Table of volume per atom and density: crystals that contain gallium

The table gives volume per atom and density for 9 crystals that contain gallium, calculated with RPBE+D3 in GPAW. Unlike the other columns, mean atomic mass is taken from the formula, not calculated.

```
crystal     structure  volume per atom (Å³)  mean atomic mass (u)  density (g/cm³)
GaInSb2         P-4m2                 32.55                107.02            5.460
Al2GaInSe6         P1                 26.33                 71.23            4.493
GaInAs2         P-4m2                 26.29                 83.60            5.281
GaAs         wurtzite                 23.64                 72.32            5.081
GaInP2          P-4m2                 23.47                 61.62            4.359
Ga3As2P          Imm2                 22.72                 65.00            4.750
AlGaPN         Pmc2_1                 15.56                 35.42            3.780
GaBPN           P-6m2                 15.51                 31.38            3.360
AlGaO3            R3c                  9.49                 28.94            5.064
```

- At the ends of the density range stand GaBPN, with 3.360 g/cm³, and GaInSb2, with 5.460 g/cm³.
- Density and mean atomic mass tend to rise together in this table.
- AlGaO3 and GaInP2 go against this tendency. The density of AlGaO3 is 5.064 g/cm³ and that of GaInP2 is 4.359 g/cm³, but the mean atomic mass of AlGaO3, 28.94 u, is lower than that of GaInP2, 61.62 u.
- The volume per atom of GaInP2, 23.47 Å³, exceeds that of AlGaO3, 9.49 Å³, enough to make GaInP2 the less dense of the two although its atoms are heavier.